### Density and mean nearest-neighbour distance of elemental crystals

The table lists the density and mean nearest-neighbour distance of 9 elemental crystals. All values were calculated with LDA in CP2K.

| crystal | density (g/cm³) | mean nearest-neighbour distance (Å) |
|---|---|---|
| Te (P4/mmm) | 6.75 | 3.143 |
| Sb (bcc) | 7.77 | 3.233 |
| Cu (R-3m) | 9.50 | 2.496 |
| K (fcc) | 0.97 | 4.562 |
| Ga (I-43d) | 6.69 | 2.770 |
| Si (P4_32_12) | 2.66 | 2.343 |
| Al (P6_3/mmc) | 2.86 | 2.790 |
| In (Cmce) | 6.96 | 2.813 |
| Mo (fcc) | 10.42 | 2.786 |

Within this table, the mean nearest-neighbour distance and the density show no evident correlation.